# Calculated band gap, electron affinity and surface energy of films that contain antimony

Using Quantum ESPRESSO 7.5, the band gap, electron affinity and surface energy of 14 films that contain antimony were calculated with PBE. The results are set out in the table below.

```
crystal             crystal structure    film  band gap (eV)  electron affinity (eV)  surface energy (J/m²)
BaCdSbF(100)                   P4/nmm   9.3 Å            0.8                   2.377                   0.46
Ba2AgSb(110)                  Heusler  14.8 Å            0.2                   2.702                   0.42
NaSb(001)                      P2_1/c  16.7 Å            0.7                   2.770                   0.18
CdSb4(001)                     P2_1/c   4.5 Å            0.5                   3.730                   0.26
InSb(11-20)                  wurtzite   9.4 Å            0.9                   3.838                   0.30
Ga4SbAs2P(010)                     Cm   8.2 Å            1.0                   3.905                   0.51
Al2Ga3Sb5(100)                  I-4m2   4.4 Å            1.0                   3.956                   0.40
Al2GaSb3(11-20)                  P3m1   8.8 Å            0.8                   3.991                   0.49
Na2BiSbO4(100)                     C2  14.7 Å            1.5                   4.004                   0.41
Al3Ga2SbAs4(11-20)                R3m   8.2 Å            1.0                   4.061                   0.56
CdSnSbP(11-20)                    R3m   8.7 Å            0.5                   4.349                   0.43
Ga5Sb4As(100)                    Imm2   6.5 Å            0.2                   4.473                   0.47
Ga2SbP(100)                    Pmn2_1   6.2 Å            0.7                   4.537                   0.44
GaInSbP(11-20)                   P3m1   6.4 Å            0.3                   4.551                   0.26
```

The largest electron affinity in the table belongs to GaInSbP(11-20), at 4.551 eV, and the smallest to BaCdSbF(100), at 2.377 eV. Ordering the crystals by electron affinity does not bring any evident order to their surface energy.

The mean electron affinity is 4.211 eV for the 7 crystals that contain gallium and 3.396 eV for the rest of the table. Compare Ga5Sb4As(100) and GaInSbP(11-20). Their electron affinity is almost equal, at 4.473 eV and 4.551 eV, whereas the surface energy is 0.47 J/m² for the one and 0.26 J/m² for the other.